Data for crystals that contain tellurium: elastic constant C12, elastic constant C44, density and longitudinal speed of sound

This table contains calculated elastic constant C12, elastic constant C44, density and longitudinal speed of sound for 13 crystals that contain tellurium. Method: PET-OMAD-S. Code: UPET.

```
crystal,C12 (GPa),C44 (GPa),density (g/cm³),longitudinal speed of sound (km/s)
SnPb4Te4Se (R3m),22,40.5,8.00,2.95
HgTe (wurtzite),36,8.9,7.87,2.55
HgZnTe2 (P3m1),35,14.0,6.93,3.04
Cd2Sn2TeSe3 (P4/mmm),27,15.2,6.76,3.58
ZnGaInTe4 (I-4),32,22.1,5.81,3.25
Zn2TeSe (P-4m2),24,33.3,5.57,3.99
Zn5Te2Se3 (R3m),39,20.9,5.53,4.00
Cd5Te2SeS2 (I-4m2),30,21.0,5.51,3.55
AlGaCdTe4 (I-4),17,24.9,5.41,3.08
BeTe (zinc blende),40,48.4,5.13,4.62
Zn2CdTeS2 (P3m1),42,19.7,5.03,4.21
Mg8Te3Se4S (R-3m),33,39.2,4.38,4.97
Al2TeS2 (I4_1md),7,22.7,3.27,4.20
```

SnPb4Te4Se has the highest density in the table, 8.00 g/cm³. The lowest is that of Al2TeS2, 3.27 g/cm³. The table shows a broad inverse relation between density and longitudinal speed of sound: a higher density usually accompanies a lower longitudinal speed of sound. A deviation: Cd2Sn2TeSe3 has density 6.76 g/cm³ and longitudinal speed of sound 3.58 km/s, while AlGaCdTe4 has density 5.41 g/cm³ and longitudinal speed of sound 3.08 km/s. Although the density of Cd2Sn2TeSe3 is higher, its longitudinal speed of sound is higher.